The table below lists the maximum zone-centre phonon frequency without LO shift, lattice parameter a and minimum optical phonon frequency of 14 crystals with the fluorite structure, calculated with PET-OMat-S in UPET.

| crystal | max. phonon at Γ, no LO shift (cm⁻¹) | a (Å) | min. optical phonon at Γ (cm⁻¹) |
|---|---|---|---|
| TiH2 | 1272 | 4.428 | 1082.05 |
| HfH2 | 1213 | 4.720 | 1001.79 |
| ZrH2 | 1211 | 4.807 | 1035.03 |
| NiCu2 | 264 | 5.463 | 182.27 |
| CrSi2 | 309 | 5.631 | 252.27 |
| NiMo2 | 193 | 5.740 | 162.54 |
| CoW2 | 177 | 5.761 | 134.05 |
| PdSi2 | 239 | 5.802 | 235.77 |
| CuW2 | 236 | 5.821 | 113.90 |
| PtSi2 | 267 | 5.835 | 222.86 |
| SrF2 | 271 | 5.866 | 199.32 |
| SrH2 | 850 | 5.874 | 608.71 |
| AlMo2 | 382 | 5.960 | -88.80 |
| NbAl2 | 278 | 6.251 | 240.12 |

At the two ends of the maximum zone-centre phonon frequency without LO shift range stand TiH2, at the top with 1272 cm⁻¹, and CoW2, at the bottom with 177 cm⁻¹. There is a general trend for the minimum optical phonon frequency and the maximum zone-centre phonon frequency without LO shift to rise together, although it does not hold for every crystal. Compare PdSi2 and AlMo2. The minimum optical phonon frequency of PdSi2 (235.77 cm⁻¹) is higher than that of AlMo2 (-88.80 cm⁻¹), but the maximum zone-centre phonon frequency without LO shift of PdSi2 (239 cm⁻¹) is lower than that of AlMo2 (382 cm⁻¹). Moving down the group in TiH2 1272 cm⁻¹, ZrH2 1211 cm⁻¹, HfH2 1213 cm⁻¹, the maximum zone-centre phonon frequency without LO shift does not follow a single direction.

The phonon frequencies below include negative numbers. These are the usual way of writing imaginary frequencies, and their presence means that this form of the structure is not stable.